The table holds lattice parameter a and formation energy for 9 crystals of space group P31m that contain arsenic. The values come from PET-OMAD-S calculations run in UPET.

```
crystal         a (Å)  formation energy (eV/atom)
Ca6As3Br2Cl      7.49                      -1.606
Al3GaIn5Sb3As6   7.40                      -0.179
AlGa2In3As6      7.18                      -0.245
Al3Ga5InSb3As6   7.18                      -0.244
Al5InAs6         7.02                      -0.387
Al5GaAs6         6.94                      -0.406
AlGa5As6         6.92                      -0.325
Ga6As5N          6.66                      -0.282
Al6AsP2N3        6.02                      -0.643
```

Here formation energy and lattice parameter a vary without a clear connection.